## Calculated distance to the site's neighbours and change in volume per atom of bismuth-doped crystals that contain tellurium

This table holds calculated values of the distance to the site's neighbours and change in volume per atom for 17 bismuth-doped crystals that contain tellurium, obtained with MACE-MPA-0+D3(BJ) in MACE 0.3.16.

| crystal | crystal structure | defect | mean distance to neighbours (Å) | change in volume (%) |
|---|---|---|---|---|
| Sb4Te3Se3 | P1 | Bi-doped, cell of 30 atoms | 3.1035 | -0.49 |
| MgCdTe2 | P3m1 | Bi-doped, cell of 36 atoms | 3.0723 | 1.28 |
| WTeSe | P-6m2 | Bi-doped, cell of 24 atoms | 2.9815 | 3.02 |
| Sb2TeSe2 | R3m | Bi-doped, cell of 35 atoms | 2.9517 | 0.81 |
| Mo2TeSe2S | P3m1 | Bi-doped, cell of 24 atoms | 2.9169 | -0.15 |
| In4TeSeS2 | P3m1 | Bi-doped, −1.5% biaxial strain in the (0001) plane, cell of 32 atoms | 2.8797 | -0.06 |
| In4Te2SeS | P3m1 | Bi-doped, cell of 32 atoms | 2.8761 | 0.66 |
| Cd5HgTe4Se2 | P3m1 | Bi-doped, cell of 36 atoms | 2.8580 | 1.08 |
| Cd2HgTe3 | I-4m2 | Bi-doped, cell of 30 atoms | 2.8304 | 0.23 |
| GaInTeSe | Cm | Bi-doped, cell of 32 atoms | 2.8239 | -0.17 |
| CdTe | zinc blende | Bi-doped, cell of 32 atoms | 2.8225 | 0.46 |
| ScAsTeSe2 | R3m | Bi-doped, cell of 35 atoms | 2.8010 | 0.20 |
| Ga4Te3S | P3m1 | Bi-doped, cell of 32 atoms | 2.7085 | 1.90 |
| Ga3InTeSe3 | P3m1 | Bi-doped, cell of 32 atoms | 2.6879 | 0.05 |
| Ga4Te3Se | P-3m1 | Bi-doped, cell of 48 atoms | 2.6796 | 0.45 |
| Rb2NiTe2 | Immm | Bi-doped, cell of 35 atoms | 2.6244 | 0.30 |
| Te6Br2O11 | Cmcm | Bi-doped, cell of 38 atoms | 2.2232 | 0.83 |

Across the table, the change in volume per atom gives no clear indication of the distance to the site's neighbours. The change in volume per atom ranges from -0.49 % for Bi-doped Sb4Te3Se3 to 3.02 % for Bi-doped WTeSe.